**Results for crystals of space group I4/mmm that contain sulfur: density, maximum zone-centre phonon frequency without LO shift, lattice parameter a and band gap**

The table lists the density, maximum zone-centre phonon frequency without LO shift, lattice parameter a and band gap of 6 crystals of space group I4/mmm that contain sulfur, calculated with r2SCAN in the unnamed code.

<table>
<tr><th>crystal</th><th>density (g/cm³)</th><th>max. phonon at Γ, no LO shift (cm⁻¹)</th><th>a (Å)</th><th>band gap (eV)</th></tr>
<tr><td>Mg3Zn2S5</td><td>3.54</td><td>335.40</td><td>3.6406</td><td>1.08</td></tr>
<tr><td>ThGeS</td><td>8.28</td><td>260.41</td><td>3.9679</td><td>0.00</td></tr>
<tr><td>Th2SN2</td><td>8.81</td><td>584.25</td><td>3.9732</td><td>2.35</td></tr>
<tr><td>Zn2Sn3S5</td><td>4.82</td><td>311.24</td><td>3.9752</td><td>0.00</td></tr>
<tr><td>Ba2HfS4</td><td>4.99</td><td>358.54</td><td>4.9467</td><td>1.18</td></tr>
<tr><td>Ba2HfSe2S2</td><td>5.54</td><td>342.89</td><td>4.9611</td><td>1.02</td></tr>
</table>

Among the listed crystals, the maximum zone-centre phonon frequency without LO shift of Th2SN2 is highest and that of ThGeS is lowest, with 584.25 cm⁻¹ and 260.41 cm⁻¹ respectively. Crystals with a higher maximum zone-centre phonon frequency without LO shift tend to have a larger band gap as well. Against this tendency, the band gap of Ba2HfSe2S2 (1.02 eV) is smaller than that of Mg3Zn2S5 (1.08 eV), even though the maximum zone-centre phonon frequency without LO shift of Ba2HfSe2S2 (342.89 cm⁻¹) is higher than that of Mg3Zn2S5 (335.40 cm⁻¹).